### Maximum atomic spin moments of crystals of four elements

We calculated the maximum atomic spin moments of 17 crystals of four elements with PBE in GPAW 26.7.0. The results are collected in the table below. Only the mean atomic mass does not come from the calculations. It is computed from the formula.

```
crystal             max. spin moment of an atom (μB)  mean atomic mass (u)
Ca2FeSbO6 (P2_1/m)                               3.8                    35
Fe4NiPtIr2 (C2/m)                                2.6                   108
CsCrP2Se7 (C2)                                   2.7                    73
Sc2VS4Cl2 (I4/mmm)                               1.1                    38
Sr2NiIrO6 (I4/m)                                 1.7                    52
MnFe2CoNi8 (P4mm)                                3.2                    58
TaNb2VO8 (P-1)                                   2.0                    45
TiAlCoPt (Pmmm)                                  0.9                    82
Sc2MnFeO6 (Fm-3m)                                2.8                    30
CrGaFeCu (P4mm)                                  2.9                    60
MnFe4Ni3Pt2 (Pm)                                 3.2                    84
Mn3ZnSe3S (Pm)                                   4.3                    62
NbVWO6 (Cm)                                      1.6                    47
Co2Cu3AgSn2 (Amm2)                               0.9                    82
Cd2FeAgTe4 (Cm)                                  3.1                   112
FeCo3Ni3Pd5 (P31m)                               2.9                    78
La2AlNiO6 (C2/m)                                 0.8                    46
```

There is no clear trend linking the maximum atomic spin moment to the mean atomic mass in this set of crystals. Averaged over the 4 crystals that contain manganese, the maximum atomic spin moment is 3.4 μB. Averaged over the rest, it is 2.1 μB.